Table of density of states near the Fermi level, change in volume per atom and substitution energy for point defects in crystals that contain antimony

My calculations with HSE06 in the unnamed plane-wave code gave the density of states near the Fermi level, change in volume per atom and substitution energy of the 9 point defects in crystals that contain antimony shown in the table.

```
crystal    crystal structure                      defect  DOS within 0.4 eV of the Fermi level (states/eV per atom)  change in volume (%)  substitution energy (eV)
Ti2CuSb3               P-4m2  As-doped, cell of 24 atoms                                                        0.5                 −1.45                      −0.3
In7Sb2As5               C2/m   S-doped, cell of 28 atoms                                                        0.4                 −1.55                      −1.5
Ti2SbP              P6_3/mmc  Ge-doped, cell of 32 atoms                                                        0.4                 −1.07                       0.5
InSb                    Cmcm  Hf-doped, cell of 24 atoms                                                        0.3                 −1.86                      −0.1
AuSnSb                 P2_13   S-doped, cell of 24 atoms                                                        0.3                 −1.08                       0.0
MnRu2Sb              Heusler  Fe-doped, cell of 32 atoms                                                        0.3                 −0.31                      −0.1
ScPd6Sb               P4/mmm  Ge-doped, cell of 32 atoms                                                        0.3                 −0.96                       0.3
Sb                      R-3m  Fe-doped, cell of 32 atoms                                                        0.2                 −2.76                       2.8
CuSn2Sb3                  Cc  Ga-doped, cell of 36 atoms                                                        0.2                 −1.37                      −0.2
```

The change in volume per atom ranges from −2.76 % for Fe-doped Sb to −0.31 % for Fe-doped MnRu2Sb. I could not find any clear relation between the density of states near the Fermi level and the change in volume per atom in this table.